**A table of effective electron mass and band gap for crystals that contain iodine**

I calculated the effective electron mass and band gap of 15 crystals that contain iodine with LDA, using FLEUR MaX-R8.1, and the values are collected below. Before these calculations, the structures were relaxed with PBEsol. Unlike the other columns, the mean atomic mass follows directly from the formula.

| crystal | structure | electron mass (mₑ) | mean atomic mass (u) | band gap (eV) |
|---|---|---|---|---|
| Ba2IN | R-3m | 0.53 | 104 | 0.973 |
| Ba2IBrF2 | P4mm | 0.49 | 87 | 4.087 |
| BaIF | P4/nmm | 0.47 | 94 | 3.700 |
| Li6IBrCl4 | Cmmm | 0.41 | 33 | 4.854 |
| Rb3LiI4 | Pm-3m | 0.37 | 96 | 3.107 |
| CsI | rock salt | 0.33 | 130 | 3.665 |
| Cs3RbI4 | Im-3m | 0.32 | 124 | 3.320 |
| K3BaSe2I | P4/mmm | 0.31 | 77 | 0.826 |
| Cs3I2Br | P4/mmm | 0.28 | 122 | 3.599 |
| KNa3I4 | Pm-3m | 0.27 | 77 | 3.265 |
| SrCaAsI | Pmm2 | 0.25 | 82 | 0.536 |
| Hg2IBr | I4mm | 0.23 | 152 | 1.316 |
| In2IBr | Amm2 | 0.22 | 109 | 0.779 |
| InI | Cmcm | 0.18 | 121 | 0.922 |
| Tl2SnPbI6 | P4/mmm | 0.09 | 150 | 0.458 |

At the top of the range in band gap is Li6IBrCl4 with 4.854 eV, at the bottom Tl2SnPbI6 with 0.458 eV. Broadly, the band gap rises with the effective electron mass across the table, though not in every case.

One exception is Ba2IN: its effective electron mass is larger than that of CsI (0.53 mₑ against 0.33 mₑ), yet its band gap is smaller (0.973 eV against 3.665 eV). The mean band gap is 3.528 eV for the 3 crystals that contain caesium and 2.069 eV for the remaining ones.